### Minimum direct gap, Young's modulus and elastic constant C44 in a set of crystals that contain sodium

This section reports calculated values of the minimum direct gap, Young's modulus and elastic constant C44 for 10 crystals that contain sodium. All calculations were carried out in SIESTA 5.4.2 at the PBE level.

```
crystal,minimum direct gap (eV),Young's modulus (GPa),C44 (GPa)
NaLuO2 (I4_1/amd),3.8,143,68.4
Na2LiAlF6 (Fm-3m),6.6,89,38.2
NaZnP (P4/nmm),1.1,67,27.2
NaF (rock salt),6.0,70,25.8
NaLiSiH6 (F-43m),1.8,47,20.5
NaHF2 (R-3m),7.0,31,8.9
NaPF6 (Fm-3m),6.8,36,7.8
NaSbF6 (Fm-3m),4.3,23,2.6
KNaO (half-Heusler),2.0,24,2.2
NaAsF6 (Fm-3m),4.4,21,2.1
```

Of all crystals listed, NaLuO2 shows the highest elastic constant C44 (68.4 GPa). At the other end of the range stands NaAsF6, with 2.1 GPa. The Young's modulus and the elastic constant C44 show a broad tendency to go together. Crystals with a higher Young's modulus mostly also have a higher elastic constant C44.

Against this tendency, NaF has a higher Young's modulus than NaZnP (70 GPa and 67 GPa) but a lower elastic constant C44 (25.8 GPa and 27.2 GPa). Descending one group of the periodic table in the series NaPF6 7.8 GPa, NaAsF6 2.1 GPa, NaSbF6 2.6 GPa, the elastic constant C44 follows no uniform direction.